The following table contains the change in volume per atom and distance to the site's neighbours of 19 point defects in crystals that contain magnesium. These values were obtained by calculation with MACE-MPA-0+D3(BJ), run in MACE.

| crystal | crystal structure | defect | change in volume (%) | mean distance to neighbours (Å) |
|---|---|---|---|---|
| MgCdSe2 | I-42d | Bi-doped, cell of 32 atoms | 1.96 | 2.7797 |
| Mg2Si | antifluorite | Ge-doped, cell of 24 atoms | 0.37 | 2.7135 |
| MgZn3Se2S2 | P3m1 | In-doped, cell of 32 atoms | 0.73 | 2.5855 |
| MgZnHg2S4 | Pmm2 | 6.25% As | 0.69 | 2.5789 |
| Mg2SeS | P3m1 | As-doped, cell of 32 atoms | 1.62 | 2.5413 |
| Mg2VBr6 | P-31m | 16.7% Se | −1.13 | 2.5280 |
| Mg6ZnS7 | R-3m | 16.7% Al | −0.30 | 2.5008 |
| MgZnCdO3 | Cm | Cl-doped, cell of 24 atoms | 5.90 | 2.4741 |
| MgZn5O6 | R3 | 8.33% Cl | 4.53 | 2.4167 |
| Mg2ZnCdO4 | Cmmm | 6.25% F, −2% biaxial strain in the (110) plane | 1.59 | 2.2935 |
| Mg2SiSnN4 | I-4 | 6.25% S | 3.38 | 2.1868 |
| Mg7ZnO8 | P2/m | 14.3% Li | 1.05 | 2.1719 |
| Mg2VO3 | Immm | N-doped, cell of 36 atoms | −0.26 | 2.0879 |
| Mg3Zn2O5 | R-3m | Ga-doped, cell of 40 atoms | 1.04 | 2.0580 |
| MgH2 | rutile | In-doped, cell of 48 atoms | 1.40 | 1.9645 |
| MgWO4 | P2/c | P-doped, cell of 24 atoms | 10.34 | 1.7165 |
| Mg3FeS8 | R-3 | 6.25% N | −2.88 | 1.7002 |
| Mg3ZnGe2O8 | R-3m | Si-doped, cell of 28 atoms | −1.77 | 1.6824 |
| MgSO4 | Pnma | 6.25% N | 2.33 | 1.5093 |

No crystal in the table exceeded Bi-doped MgCdSe2 in distance to the site's neighbours (2.7797 Å), and none fell below MgSO4 with 6.25% N (1.5093 Å). Across these crystals, the distance to the site's neighbours varied without any evident pattern with respect to the change in volume per atom.